The following table holds the volume per atom, formation energy and band gap of 7 crystals with the antifluorite structure. The values come from calculations in SIESTA 5.4.2 with vdW-DF-C09.

<table>
<tr><th>crystal</th><th>volume per atom (Å³)</th><th>formation energy (eV/atom)</th><th>band gap (eV)</th></tr>
<tr><td>K2S</td><td>32.806</td><td>-1.318</td><td>2.4</td></tr>
<tr><td>Na2S</td><td>23.309</td><td>-1.237</td><td>2.5</td></tr>
<tr><td>Cd2Si</td><td>21.803</td><td>0.234</td><td>0.0</td></tr>
<tr><td>Mg2Si</td><td>21.544</td><td>-0.160</td><td>0.3</td></tr>
<tr><td>Hf2Ni</td><td>19.181</td><td>0.021</td><td>0.0</td></tr>
<tr><td>Ti2Ni</td><td>15.973</td><td>0.089</td><td>0.0</td></tr>
<tr><td>Fe2Ni</td><td>13.132</td><td>0.613</td><td>0.0</td></tr>
</table>

The volume per atom ranges from 13.132 Å³ for Fe2Ni to 32.806 Å³ for K2S. The volume per atom and the formation energy tend to move in opposite directions: where the volume per atom is larger, the formation energy is mostly lower. The tendency does not hold for Cd2Si compared with Hf2Ni. Although the volume per atom of Cd2Si is larger, at 21.803 Å³ against 19.181 Å³, its formation energy of 0.234 eV/atom is higher than the 0.021 eV/atom of Hf2Ni.